**Results for crystals of four elements: formation energies**

Calculations with PBEsol in SIESTA 5.4.2 were carried out for 18 crystals of four elements. The table gives the resulting formation energies. The mean atomic mass is obtained from the composition and does not depend on the calculations.

```
crystal	structure	mean atomic mass (u)	formation energy (eV/atom)
ZnAlPdPt5	I2_12_12_1	147	-0.527
SnPb2Te2Se	P-3m1	145	-0.431
Cd3HgTe2S2	P3m1	107	-0.381
In3SbAsN	P3m1	93	0.102
Al2In2BiAs3	R3m	90	-0.164
InCuAsCl	I2_12_12_1	72	-0.248
Zr4Hf2B5C	P3m1	66	-0.555
Si3Ge3PbC	Cm	65	0.270
Cu6TeSeS4	P3m1	60	-0.068
MgZnCd4N4	P4/nmm	60	0.135
InAgSnO4	Pmc2_1	58	-1.212
Hf2Ti2VN5	I4mm	57	-2.000
Sr3Hf2NbO9	P4/mmm	57	-3.458
TaNb2Al7Ni2	Cm	56	-0.277
TiTaAl9Ni	Fmm2	44	-0.253
TiNbCN	I-4m2	42	-1.347
Na2Mg2CS	Pmm2	23	-0.066
GaB4P2N3	R3m	22	-0.546
```

The highest formation energy in the table belongs to Si3Ge3PbC (0.270 eV/atom), the lowest to Sr3Hf2NbO9 (−3.458 eV/atom). The formation energy and the mean atomic mass do not appear to be related in any systematic way here.